### Calculated density of states near the Fermi level and change in volume per atom for point defects in crystals that contain sulfur

I calculated the density of states near the Fermi level and change in volume per atom of 9 point defects in crystals that contain sulfur with r2SCAN+D3(BJ)-ATM in the unnamed code, and the table below lists the results.

```
crystal	crystal structure	defect	DOS within 0.4 eV of the Fermi level (states/eV per atom)	change in volume (%)
TaMoTeS3	P3m1	Bi-doped, cell of 24 atoms	0.2	4.621
NbMoSe2S2	P-6m2	25% Bi	0.5	4.095
ScS	rock salt	Bi-doped, cell of 54 atoms	0.4	3.411
PtTeS	P-3m1	Cl-doped, cell of 24 atoms	0.3	3.172
CuAsS	Pnma	Br-doped, cell of 24 atoms	0.2	2.870
NbS2	CdI2 type	Se-doped, cell of 27 atoms	0.5	0.869
VMo3S8	Imm2	W-doped, cell of 24 atoms	0.2	0.171
TaWMoS6	P3m1	N-doped, cell of 36 atoms	0.3	-0.794
Nb3S4	P6_3/m	N-doped, cell of 28 atoms	0.4	-2.699
```

As far as I can tell, the change in volume per atom and the density of states near the Fermi level vary independently in this table. Bi-doped TaMoTeS3 has the largest change in volume per atom in the table, 4.621 %, and N-doped Nb3S4 the smallest, −2.699 %.